### Point defects in crystals that contain tin compared by substitution energy and distance to the site's neighbours

Given: the substitution energy and distance to the site's neighbours of 9 point defects in crystals that contain tin, as calculated with PET-OMat-S+D3(BJ) in UPET.

| crystal | crystal structure | defect | substitution energy (eV) | mean distance to neighbours (Å) |
|---|---|---|---|---|
| ZnSnP2 | I-42d | Si-doped, cell of 32 atoms | -0.307 | 2.2817 |
| Cu2ZnSnS4 | I-4 | Ga-doped, cell of 32 atoms | -0.749 | 2.2973 |
| MgSnO3 | R-3 | Na-doped, cell of 40 atoms | 3.633 | 2.2829 |
| SnSeS | P3m1 | Cl-doped, cell of 36 atoms | -0.693 | 2.7872 |
| ThSnI6 | P-31c | Sc-doped, cell of 32 atoms | 1.082 | 2.8883 |
| PtSnSe2S2 | Pm | Br-doped, cell of 24 atoms | -0.341 | 2.8217 |
| BaSnS2 | P2_1/c | La-doped, cell of 32 atoms | -0.147 | 2.9575 |
| GeSn2Se5S | – | Sb-doped, sheet, cell of 27 atoms | 0.761 | 2.6885 |
| Sn2SeS3 | P3m1 | Cl-doped, cell of 24 atoms | -0.658 | 2.7770 |

The distance to the site's neighbours ranges from 2.2817 Å for Si-doped ZnSnP2 to 2.9575 Å for La-doped BaSnS2. Across this table, distance to the site's neighbours and substitution energy vary without a clear connection.

Neutral defects only, with energies for exchange of atoms with the pure elements.